Below are 10 films with (010) faces with their mean nearest-neighbour distance and surface energy. I computed every value in MACE 0.3.16 at the MACE-MPA-0 level.

| crystal | crystal structure | film | mean nearest-neighbour distance (Å) | surface energy (J/m²) |
|---|---|---|---|---|
| WMo(010) | Cmmm | 9.0 Å | 2.6947 | 3.018 |
| FeCo(010) | Cmmm | 16.1 Å | 2.4399 | 2.350 |
| NiPtSiGe(010) | P2_1/m | 7.2 Å | 2.3451 | 1.317 |
| MgZnO2(010) | Pmc2_1 | 11.4 Å | 1.9440 | 0.939 |
| NaLiY2Se4(010) | C2/m | 6.1 Å | 2.7551 | 0.784 |
| Ga(010) | Cmce | 19.1 Å | 2.5703 | 0.602 |
| AlGa3SbAs3(010) | Cm | 10.2 Å | 2.4880 | 0.536 |
| GaIn2As2P(010) | Imm2 | 4.2 Å | 2.5016 | 0.441 |
| KTlO(010) | C2/m | 5.4 Å | 2.3460 | 0.314 |
| ZnCdHg2S4(010) | Cm | 8.2 Å | 2.4324 | 0.217 |

Across this table, the mean nearest-neighbour distance shows no clear dependence on the surface energy. Of all the crystals here, NaLiY2Se4(010) has the largest mean nearest-neighbour distance (2.7551 Å) and MgZnO2(010) the smallest mean nearest-neighbour distance (1.9440 Å).